# On the minimum direct gap, ionisation energy and electron affinity of films with (100) faces

The following table holds calculated minimum direct gap, ionisation energy and electron affinity for 12 films with (100) faces. The calculations used HSE06@PBE and were run in GPAW. The geometries come from an earlier relaxation with PBE.

| crystal | crystal structure | film | minimum direct gap (eV) | ionisation energy (eV) | electron affinity (eV) |
|---|---|---|---|---|---|
| Pb4TeS3(100) | C2/m | 21.3 Å | 1.3 | 5.4 | 4.27 |
| Al2InAs2P(100) | Imm2 | 6.1 Å | 1.3 | 5.7 | 4.63 |
| Al5P4N(100) | Imm2 | 5.6 Å | 1.2 | 5.9 | 4.68 |
| Ga2AsP(100) | Pmn2_1 | 5.9 Å | 2.0 | 5.9 | 4.26 |
| Al3AsP2(100) | Pmn2_1 | 3.9 Å | 3.1 | 6.4 | 3.42 |
| CsPbBr3(100) | I4/mcm | 8.3 Å | 3.4 | 6.6 | 3.26 |
| Nb2O5(100) | C2/m | 6.5 Å | 4.9 | 7.1 | 3.09 |
| LiAg3Cl4(100) | C2/m | 19.1 Å | 3.0 | 7.2 | 4.14 |
| ZnSnO3(100) | C2/m | 18.9 Å | 2.3 | 7.6 | 5.32 |
| Ta2O5(100) | Cmmm | 7.7 Å | 5.1 | 7.7 | 3.29 |
| LaNbSi2O8(100) | I-4m2 | 10.4 Å | 4.3 | 8.1 | 3.84 |
| NbGaO4(100) | Cmmm | 13.1 Å | 3.3 | 8.7 | 5.58 |

The ionisation energy and the minimum direct gap mostly rise together: crystals with a higher ionisation energy usually show a larger minimum direct gap. ZnSnO3(100) and CsPbBr3(100) go against this tendency: ZnSnO3(100) has the higher ionisation energy of the two (7.6 eV against 6.6 eV), yet its minimum direct gap, 2.3 eV, is smaller than that of CsPbBr3(100), 3.4 eV. The largest minimum direct gap in the table belongs to Ta2O5(100), the smallest minimum direct gap to Al5P4N(100).